The data set covers 8 point defects in crystals that contain nitrogen. For each crystal it gives change in volume per atom and maximum gap near the Fermi level, calculated with r2SCAN using the unnamed code.

```
crystal	crystal structure	defect	change in volume (%)	max. gap near the Fermi level (eV)
TaNb2N3	Cm	Mo-doped, cell of 36 atoms	-0.418	0.52
AlBN2	Pmc2_1	Cd-doped, cell of 32 atoms	2.750	3.99
MgZnSi2N4	Pc	O-doped, cell of 32 atoms	1.265	3.42
Ge3N4	P6_3/m	Te-doped, cell of 28 atoms	1.478	1.34
ScGa5N6	R3	P-doped, cell of 24 atoms	5.524	2.09
ZnAlNO	Pmc2_1	Cl-doped, cell of 32 atoms	5.090	2.32
Ga3AlN4	Cm	Zn-doped, cell of 32 atoms	0.266	2.71
Sn3N4	P6_3/m	S-doped, cell of 28 atoms	4.664	0.26
```

The maximum gap near the Fermi level does not follow the change in volume per atom in any clear way here. The change in volume per atom ranges from -0.418 % for Mo-doped TaNb2N3 to 5.524 % for P-doped ScGa5N6.